### Table of calculated maximum gap near the Fermi level and maximum atomic spin moment: point defects in crystals that contain oxygen

Calculations with LDA in CP2K 2026.2 were carried out for 9 point defects in crystals that contain oxygen. The resulting maximum gap near the Fermi level and maximum atomic spin moment are summarized in the table. The calculations were carried out on structures that had already been relaxed with r2SCAN.

| crystal | crystal structure | defect | max. gap near the Fermi level (eV) | max. spin moment of an atom (μB) |
|---|---|---|---|---|
| CaLaAlO4 | I4mm | Zn-doped, cell of 35 atoms | 2.78 | 0.1 |
| LaYP2O8 | I-4m2 | 25% Ge | 4.91 | 0.1 |
| Na4SeSO8 | F222 | Na interstitial, cell of 29 atoms | 1.63 | 0.3 |
| GaBO3 | R-3c | Ga vacancy, cell of 39 atoms | 4.13 | 0.3 |
| Ga2CdO4 | spinel | Cd vacancy, cell of 27 atoms | 1.37 | 0.5 |
| CaGe2O5 | P-1 | B-doped, cell of 32 atoms | 2.15 | 0.5 |
| Mg5ZnO6 | C2/m | 20% Cu | 1.14 | 0.6 |
| MgZnO2 | P3m1 | N-doped, cell of 36 atoms | 1.13 | 0.7 |
| Na4FeO4 | P-1 | 6.25% Mg | 0.29 | 3.9 |

Across the table, a larger maximum gap near the Fermi level mostly coincides with a smaller maximum atomic spin moment. One deviation is seen for the Ga vacancy in GaBO3 compared with Zn-doped CaLaAlO4: the maximum gap near the Fermi level is larger for the Ga vacancy in GaBO3 (4.13 eV) than for Zn-doped CaLaAlO4 (2.78 eV), whereas the maximum atomic spin moment of the Ga vacancy in GaBO3 (0.3 μB) is larger than that of Zn-doped CaLaAlO4 (0.1 μB). Values of the maximum gap near the Fermi level range from 0.29 eV for Na4FeO4 with 6.25% Mg to 4.91 eV for LaYP2O8 with 25% Ge.